For 15 crystals of space group I4mm, the densities of states near the Fermi level were calculated with r2SCAN, using VASP, and the results are collected in the following table. All structures used here had been relaxed beforehand, with PBEsol. No calculation is needed for the mean atomic mass, which is determined by the formula of each crystal. Calculations of this kind do not show whether all of these crystals can be made, and some of them exist only on paper.

```json
[
  {"crystal": "CaCuSnO4", "DOS within 0.2 eV of the Fermi level (states/eV per atom)": 0.101, "mean atomic mass (u)": 41},
  {"crystal": "TiAlCu", "DOS within 0.2 eV of the Fermi level (states/eV per atom)": 0.635, "mean atomic mass (u)": 46},
  {"crystal": "AlNiCu", "DOS within 0.2 eV of the Fermi level (states/eV per atom)": 0.424, "mean atomic mass (u)": 50},
  {"crystal": "Hf2Ti2VN5", "DOS within 0.2 eV of the Fermi level (states/eV per atom)": 0.446, "mean atomic mass (u)": 57},
  {"crystal": "TaNbS5", "DOS within 0.2 eV of the Fermi level (states/eV per atom)": 0.411, "mean atomic mass (u)": 62},
  {"crystal": "LaNi2SiGe", "DOS within 0.2 eV of the Fermi level (states/eV per atom)": 0.723, "mean atomic mass (u)": 71},
  {"crystal": "CaIn2SiGe", "DOS within 0.2 eV of the Fermi level (states/eV per atom)": 0.376, "mean atomic mass (u)": 74},
  {"crystal": "La2Sc2SiGe", "DOS within 0.2 eV of the Fermi level (states/eV per atom)": 1.122, "mean atomic mass (u)": 78},
  {"crystal": "Ni6SbTe2", "DOS within 0.2 eV of the Fermi level (states/eV per atom)": 0.656, "mean atomic mass (u)": 81},
  {"crystal": "LaFeGe3", "DOS within 0.2 eV of the Fermi level (states/eV per atom)": 0.470, "mean atomic mass (u)": 83},
  {"crystal": "InAgSi", "DOS within 0.2 eV of the Fermi level (states/eV per atom)": 0.383, "mean atomic mass (u)": 84},
  {"crystal": "La2Sc2SiSn", "DOS within 0.2 eV of the Fermi level (states/eV per atom)": 1.225, "mean atomic mass (u)": 86},
  {"crystal": "La2Sc2SiPb", "DOS within 0.2 eV of the Fermi level (states/eV per atom)": 1.250, "mean atomic mass (u)": 101},
  {"crystal": "BaAu2AsP", "DOS within 0.2 eV of the Fermi level (states/eV per atom)": 0.169, "mean atomic mass (u)": 127},
  {"crystal": "CdSnPbTe3", "DOS within 0.2 eV of the Fermi level (states/eV per atom)": 0.113, "mean atomic mass (u)": 137}
]
```

The highest density of states near the Fermi level in the table is found for La2Sc2SiPb, at 1.250 states/eV per atom, and the lowest density of states near the Fermi level for CaCuSnO4, at 0.101 states/eV per atom. When the density of states near the Fermi level is compared with the mean atomic mass, no consistent pattern is found for these crystals.

The table may be divided into the 3 crystals that contain scandium and the others. The mean density of states near the Fermi level is 1.199 states/eV per atom in the first group and 0.409 states/eV per atom in the second. For La2Sc2SiGe 1.122 states/eV per atom, La2Sc2SiSn 1.225 states/eV per atom, La2Sc2SiPb 1.250 states/eV per atom, the density of states near the Fermi level is seen to rise with each step down the group of the element that is varied.